Each row of the table corresponds to one of 10 films that contain tellurium and gives its minimum direct gap and ionisation energy. The values were calculated with HSE06@PBE using GPAW. Structural relaxation was done in a separate, earlier step with LDA, and the values here were computed on the resulting structures.

| crystal | crystal structure | film | minimum direct gap (eV) | ionisation energy (eV) |
|---|---|---|---|---|
| MgCdTe2(11-20) | P3m1 | 9.1 Å | 2.9 | 6.06 |
| Zr2TeSO2(100) | P2_1 | 17.4 Å | 2.4 | 5.77 |
| AlAgTe2(110) | I-42d | 13.2 Å | 2.3 | 5.80 |
| AgInTe2(110) | I-42d | 4.5 Å | 2.3 | 5.80 |
| CdTe(110) | zinc blende | 11.3 Å | 2.1 | 5.60 |
| YBiTeO2(100) | I4mm | 7.8 Å | 2.0 | 4.30 |
| Pb3TeSeS(11-20) | P3m1 | 8.6 Å | 1.6 | 4.99 |
| ZnHg2Te3(010) | – | 13 Å, Te at the surface | 1.4 | 5.22 |
| SnPbTe2(11-20) | R-3m | 8.9 Å | 1.0 | 4.63 |
| Ga2Te3(010) | Cc | 14.2 Å | 1.0 | 5.15 |

As a rule, though not without exceptions, the crystals whose ionisation energy is higher are also those whose minimum direct gap is larger. Set against YBiTeO2(100), Ga2Te3(010) breaks the pattern: with 5.15 eV its ionisation energy is higher than the 4.30 eV of YBiTeO2(100), but with 1.0 eV its minimum direct gap is smaller than the 2.0 eV of YBiTeO2(100). Among the crystals listed, the highest ionisation energy belongs to MgCdTe2(11-20) (6.06 eV) and the lowest ionisation energy to YBiTeO2(100) (4.30 eV).